### Ionisation energy and band gap of films that contain bismuth

Using SCAN in VASP, ionisation energy and band gap were calculated for 7 films that contain bismuth, and the table gives the results. The crystal structures were relaxed beforehand with another method, PBEsol.

```
crystal           crystal structure    film  ionisation energy (eV)  band gap (eV)
BaBiBrO2(100)                  I4mm   4.1 Å                    5.75            3.0
BiP(11-20)                      R3m  12.2 Å                    4.62            0.2
LiBiTeSe(100)                Pmn2_1   6.7 Å                    5.06            0.7
Bi2SO2(100)                  I4/mmm   3.8 Å                    5.22            1.8
Li3Bi(0001)                P6_3/mmc  16.9 Å                    3.07            0.8
Bi3SbTe3Se3(010)                 Cm   4.2 Å                    5.09            1.5
CaMg2Bi2(0001)                P-3m1  22.8 Å                    3.82            0.8
```

At the top of the range, BaBiBrO2(100) reaches an ionisation energy of 5.75 eV. At the bottom stands Li3Bi(0001) with 3.07 eV. As a rule, a larger band gap goes with a higher ionisation energy in this table. Against the trend, the ionisation energy of Li3Bi(0001) (3.07 eV) is lower than that of BiP(11-20) (4.62 eV), even though the band gap of Li3Bi(0001) is larger, 0.8 eV against 0.2 eV.